Calculations with r2SCAN in VASP 6.6.1 give the electron affinity, ionisation energy and band gap of 11 films with (10-11) faces. The table collects the results.

```
crystal          crystal structure              film  electron affinity (eV)  ionisation energy (eV)  band gap (eV)
CaZn2Sb2(10-11)              P-3m1            10.2 Å                    3.42                   4.113           0.69
CaMg2Sb2(10-11)              P-3m1            14.2 Å                    3.94                   5.136           1.20
CaZn2P2(10-11)               P-3m1             9.2 Å                    3.77                   5.063           1.30
BaCd2P2(10-11)               P-3m1             3.4 Å                    2.39                   4.014           1.62
MgAl2C2(10-11)               P-3m1            10.5 Å                    1.77                   3.656           1.89
LuInO3(10-11)                  R-3             9.2 Å                    3.09                   5.265           2.18
Rb2CO3(10-11)             P6_3/mcm             6.1 Å                    0.38                   3.373           2.99
CdTiO3(10-11)                  R-3            17.4 Å                    3.22                   6.393           3.17
La2SO2(10-11)                P-3m1             9.3 Å                    1.72                   4.996           3.28
C(10-11)                       R-3  10.2 Å, H-capped                    0.61                   4.098           3.48
BeF2(10-11)                 P6_222             6.6 Å                    2.14                   9.830           7.69
```

The band gap and the electron affinity tend to move in opposite directions. Where the band gap is larger, the electron affinity is mostly smaller. Not every pair follows this. BeF2(10-11) has a band gap of 7.69 eV, and Rb2CO3(10-11) one of 2.99 eV. The electron affinity of BeF2(10-11) is larger, however, at 2.14 eV compared with 0.38 eV. CdTiO3(10-11) is a further exception. Its band gap is larger than that of MgAl2C2(10-11), 3.17 eV against 1.89 eV. Yet its electron affinity is larger, 3.22 eV against 1.77 eV. Of the crystals listed, 3 contain calcium. Their mean band gap is 1.06 eV. The mean for the remainder is 3.29 eV.